Mean nearest-neighbour distance and minimum direct gap of sheets that contain sulfur

The table collects r2SCAN+rVV10 results from VASP for the mean nearest-neighbour distance and minimum direct gap of 12 sheets that contain sulfur.

```
crystal                       form  mean nearest-neighbour distance (Å)  minimum direct gap (eV)
Al2SeS                single layer                                2.377                      3.0
ZrS2                      3 layers                                2.566                      2.0
WS2                       4 layers                                2.405                      1.9
GaInS2                    3 layers                                2.429                      1.9
WTeS                  single layer                                2.525                      1.7
MoTeS                 single layer                                2.523                      1.5
PtSeS      turned 180°, Se over Se                                2.439                      1.4
MoSeS                     2 layers                                2.448                      1.1
ScGe2SbS5             single layer                                2.627                      0.9
SnSeS                     5 layers                                2.627                      0.9
Mo2Te3S                   2 layers                                2.565                      0.8
CoPS3                     2 layers                                2.152                      0.5
```

No consistent trend links the mean nearest-neighbour distance to the minimum direct gap among the crystals listed. The largest minimum direct gap belongs to Al2SeS, with 3.0 eV. At the other end, the minimum direct gap of CoPS3 is smallest, with 0.5 eV.